### A comparison of mean nearest-neighbour distance and surface energy for films that contain aluminium

The 8 films that contain aluminium in the table below are compared by their mean nearest-neighbour distance and surface energy, which were computed with UPET 0.3.1 at the PET-OMAD-S+D3(BJ) level.

```
crystal           crystal structure    film  mean nearest-neighbour distance (Å)  surface energy (J/m²)
AlGaInN3(11-20)                P3m1   4.9 Å                               1.8834                   2.10
Al4C3(11-20)                   R-3m   8.4 Å                               1.9483                   2.45
Sc2AlInN4(11-20)               P3m1   5.2 Å                               1.9686                   1.96
ScAlN2(110)                  P4/mmm   6.4 Å                               2.0540                   1.80
Al5As2P3(11-20)                 R3m   7.9 Å                               2.3464                   1.17
AlGa2As3(010)                  Imm2  18.1 Å                               2.4225                   0.92
Al2GaAs3(11-20)                P3m1   8.0 Å                               2.4276                   1.01
GaAlAs2(11-20)                  R3m   6.0 Å                               2.4316                   1.01
```

Crystals with a larger mean nearest-neighbour distance tend to have a lower surface energy, although this is a general tendency and not a strict rule. One exception can be seen when comparing GaAlAs2(11-20) with AlGa2As3(010). Although GaAlAs2(11-20) has the larger mean nearest-neighbour distance (2.4316 Å against 2.4225 Å), its surface energy of 1.01 J/m² is higher than that of AlGa2As3(010), which is 0.92 J/m². The mean nearest-neighbour distance ranges from 1.8834 Å for AlGaInN3(11-20), which has the smallest mean nearest-neighbour distance, up to 2.4316 Å for GaAlAs2(11-20), which has the largest mean nearest-neighbour distance.